### Densities of states near the Fermi level across crystals of space group Pmm2

CP2K calculations with PBE gave the densities of states near the Fermi level of the 10 crystals of space group Pmm2 set out in the table. The crystal structures had been relaxed beforehand with rev-vdW-DF2. The mean atomic mass given in the table is simply taken from the formula of each crystal.

<table>
<tr><th>crystal</th><th>DOS within 0.2 eV of the Fermi level (states/eV per atom)</th><th>mean atomic mass (u)</th></tr>
<tr><td>TiPbTeO2</td><td>0.11</td><td>82.9</td></tr>
<tr><td>Al2B2PN3</td><td>0.16</td><td>18.6</td></tr>
<tr><td>Al2B2AsN3</td><td>0.22</td><td>24.1</td></tr>
<tr><td>TiNbPb2O6</td><td>0.25</td><td>65.1</td></tr>
<tr><td>TaSiC2</td><td>0.36</td><td>58.3</td></tr>
<tr><td>HfSiC2</td><td>0.37</td><td>57.6</td></tr>
<tr><td>In2B2PN3</td><td>0.41</td><td>40.5</td></tr>
<tr><td>Cr2TeCl2O</td><td>0.55</td><td>53.1</td></tr>
<tr><td>Ti2TeCl2O</td><td>0.57</td><td>51.7</td></tr>
<tr><td>FeRuBi2O6</td><td>0.71</td><td>67.1</td></tr>
</table>

Mean atomic mass and density of states near the Fermi level do not appear to be connected in any clear way across these crystals. For density of states near the Fermi level, the extremes are FeRuBi2O6 at 0.71 states/eV per atom and TiPbTeO2 at 0.11 states/eV per atom, the former being the highest and the latter the lowest in the set.